**Crystals of the NiAs type that contain antimony: mean nearest-neighbour distance and lattice parameter c**

For 7 crystals of the NiAs type that contain antimony, the mean nearest-neighbour distance and lattice parameter c were calculated with PBEsol in GPAW 26.7.0 and collected in the table below.

```
crystal  mean nearest-neighbour distance (Å)  c (Å)
BiSb                                   3.163  7.729
InSb                                   3.021  7.321
SbSe                                   2.963  8.174
AgSb                                   2.820  5.521
TiSb                                   2.769  6.208
PtSb                                   2.750  5.466
PdSb                                   2.738  5.580
```

- In most pairs of crystals, the one with the larger lattice parameter c also had the larger mean nearest-neighbour distance.
- An example that did not follow was SbSe against BiSb. The lattice parameter c was 8.174 Å for SbSe and 7.729 Å for BiSb, yet the mean nearest-neighbour distance of SbSe (2.963 Å) was smaller than that of BiSb (3.163 Å).
- Of all entries, SbSe had the largest lattice parameter c, at 8.174 Å, and PtSb the smallest, at 5.466 Å.